## Results for point defects in crystals that contain gallium: distance to the site's neighbours and maximum gap near the Fermi level

Below are 11 point defects in crystals that contain gallium. Their distance to the site's neighbours and maximum gap near the Fermi level come from calculations with PBEsol, run in GPAW 26.7.0.

```
crystal    crystal structure                                                                 defect  mean distance to neighbours (Å)  max. gap near the Fermi level (eV)
GaN                   Cmc2_1  Al-doped, +1.2% biaxial strain in the (11-20) plane, cell of 32 atoms                            1.898                                1.91
Ga5BAs6                 P3m1                                             Be-doped, cell of 48 atoms                            2.196                                0.22
GaAs                wurtzite                                             Be-doped, cell of 36 atoms                            2.276                                0.53
GaSe                       –                                      Fe-doped, sheet, cell of 36 atoms                            2.349                                0.60
GaInSe2                    –                                      Si-doped, sheet, cell of 36 atoms                            2.435                                1.35
Ga3AlAs4                Amm2                                                                 25% Ge                            2.510                                0.42
Al2GaAs3                P3m1                                             Mg-doped, cell of 24 atoms                            2.561                                1.10
GaTe                       –                                                        5.56% Si, sheet                            2.571                                1.05
Al3Ga4As7                R3m                                             Hg-doped, cell of 42 atoms                            2.586                                0.43
Ga4Te2SeS                  –                                                          25% Ge, sheet                            2.601                                0.36
AlGa2As3              Cmc2_1                                             Te-doped, cell of 24 atoms                            2.701                                0.67
```

For the distance to the site's neighbours, the two ends of the range are Te-doped AlGa2As3 and Al-doped GaN. Te-doped AlGa2As3 sits at the top with 2.701 Å, and Al-doped GaN sits at the bottom with 1.898 Å. Put the maximum gap near the Fermi level column next to the distance to the site's neighbours column and no pattern appears. In this set there is no clear link between them. It helps to look at a subset. Among the crystals, 4 contain aluminium. Their mean distance to the site's neighbours is 2.590 Å, against 2.332 Å for the remaining ones.